# Table of effective hole mass, elastic constant C13 and minimum optical phonon frequency: crystals of space group P4/mmm

Calculated with PBE in the unnamed plane-wave code, the effective hole mass, elastic constant C13 and minimum optical phonon frequency of 6 crystals of space group P4/mmm are collected in the table below.

| crystal | hole mass (mₑ) | C13 (GPa) | min. optical phonon at Γ (cm⁻¹) |
|---|---|---|---|
| KScTi2O6 | 1.442 | 103 | -264.4 |
| CaHfAl2O6 | 0.826 | 110 | -209.0 |
| ScPb2SbO6 | 0.651 | 86 | -134.0 |
| Cd2AgCCl | 0.422 | 55 | -71.7 |
| Li6BiAs | 0.269 | 25 | 25.0 |
| Ca3PbF8 | 3.103 | 43 | 58.8 |

Crystals with a higher minimum optical phonon frequency mostly have a lower elastic constant C13. CaHfAl2O6 and KScTi2O6 run against this tendency: CaHfAl2O6 has the higher minimum optical phonon frequency (-209.0 cm⁻¹ against -264.4 cm⁻¹), yet its elastic constant C13 is higher, 110 GPa against 103 GPa. Of the crystals listed, 3 contain oxygen. Their mean elastic constant C13 is 100 GPa, while that of the others is 41 GPa. The highest elastic constant C13 in the table belongs to CaHfAl2O6, at 110 GPa, and the lowest to Li6BiAs, at 25 GPa.

Negative entries among the phonon frequencies correspond to imaginary modes. A structure with an imaginary frequency is not stable in its present form. These calculations say nothing about whether each crystal can be made, and some of them exist only on paper.